## Calculated ionisation energy, electron affinity and mean nearest-neighbour distance of sheets that contain platinum

The following values of ionisation energy, electron affinity and mean nearest-neighbour distance were obtained from LAK calculations in VASP for 6 sheets that contain platinum.

```
crystal,ionisation energy (eV),electron affinity (eV),mean nearest-neighbour distance (Å)
PtS2,6.77,4.603,2.4047
PtSeS,6.29,4.526,2.4440
PtSe2,6.02,4.345,2.5335
Pt2SnSe4S2,6.36,4.306,2.4892
Pt2SnTe2Se2S2,5.85,4.256,2.5309
Pt2SnTe4S2,5.56,4.191,2.5804
```

- The table shows a tendency for the mean nearest-neighbour distance to be smaller in crystals whose ionisation energy is higher.
- One exception concerns PtSe2 and Pt2SnTe2Se2S2. The ionisation energy is higher for PtSe2 (6.02 eV) than for Pt2SnTe2Se2S2 (5.85 eV), while the mean nearest-neighbour distance of PtSe2, at 2.5335 Å, is larger than that of Pt2SnTe2Se2S2, at 2.5309 Å.
- Among the crystals listed, 3 contain tin. Their mean ionisation energy is 5.92 eV, compared with 6.36 eV for the rest.
- Of all crystals listed, PtS2 has the highest ionisation energy (6.77 eV), while Pt2SnTe4S2 has the lowest (5.56 eV).